**Computed values for crystals that contain tantalum: density and density of states near the Fermi level**

With revTPSS in VASP, the density and density of states near the Fermi level were calculated for 8 crystals that contain tantalum. The results are listed in the table. The mean atomic mass is fixed by the formula. It is not obtained from the calculations.

| crystal | structure | density (g/cm³) | mean atomic mass (u) | DOS within 0.2 eV of the Fermi level (states/eV per atom) |
|---|---|---|---|---|
| TaNb3N4 | R-3m | 10.0 | 64 | 0.44 |
| Ti2Ta3C5 | C2/m | 10.9 | 70 | 0.30 |
| TaMoC2 | P-3m1 | 11.4 | 75 | 0.56 |
| TaNbN2 | P-6m2 | 11.6 | 75 | 0.06 |
| Ta2NbN3 | Cm | 12.6 | 83 | 0.04 |
| TaNbC | P3m1 | 11.4 | 95 | 0.28 |
| TaN | P-62m | 14.2 | 97 | 0.09 |
| TaGe | zinc blende | 8.6 | 127 | 0.78 |

- When the crystals are compared, a higher density of states near the Fermi level is usually matched by a lower density.
- Against this tendency, the density of TaMoC2 (11.4 g/cm³) is higher than that of Ti2Ta3C5 (10.9 g/cm³), although TaMoC2 has a higher density of states near the Fermi level (0.56 states/eV per atom against 0.30 states/eV per atom).
- If only the 4 crystals that contain nitrogen are taken, the mean density of states near the Fermi level is 0.16 states/eV per atom. For the others, the mean is 0.48 states/eV per atom.